## Computed transverse speed of sound and elastic constant C33 of crystals of space group I-4m2 that contain sulfur

Below are the transverse speed of sound and elastic constant C33 of 9 crystals of space group I-4m2 that contain sulfur. These were computed, not measured. We used PBEsol as run in VASP.

```
crystal	transverse speed of sound (km/s)	C33 (GPa)
Zn3SeS2	2.6	100.4
Mg3Be2Se4S	2.5	96.8
Mg2Zn3SeS4	2.5	90.9
Zn5TeSe2S2	2.4	87.8
ZnHg2S3	1.7	83.7
Hg5SeS4	1.4	68.2
Hg3Se2S	1.4	63.8
Mg4CdSe3S2	2.2	60.5
Hg3Te2S	1.3	54.8
```

The highest transverse speed of sound belonged to Zn3SeS2. It came to 2.6 km/s. The lowest belonged to Hg3Te2S, at 1.3 km/s. A higher transverse speed of sound generally went with a higher elastic constant C33. This was a tendency, not a strict rule. Compare Mg4CdSe3S2 with Hg5SeS4. The transverse speed of sound of Mg4CdSe3S2 was 2.2 km/s, that of Hg5SeS4 was 1.4 km/s. The elastic constant C33 came to 60.5 GPa and 68.2 GPa. So the elastic constant C33 of Mg4CdSe3S2 was lower, against the tendency. Among the crystals that contain mercury, 4 in all, the transverse speed of sound averaged 1.4 km/s. The remaining crystals averaged 2.4 km/s.